# Comparison of crystals with the diamond structure by density and lattice parameter a

For 7 crystals with the diamond structure, the density and lattice parameter a given below were calculated with PBEsol in VASP 6.6.1.

| crystal | density (g/cm³) | a (Å) |
|---|---|---|
| C | 3.55 | 3.555 |
| O | 2.61 | 4.336 |
| P | 2.65 | 5.378 |
| Mo | 7.18 | 5.620 |
| Au | 11.98 | 6.021 |
| Se | 4.35 | 6.226 |
| Cl | 1.90 | 6.285 |

No consistent trend links the lattice parameter a to the density here. The smallest lattice parameter a, 3.555 Å, belongs to C, and the largest, 6.285 Å, to Cl.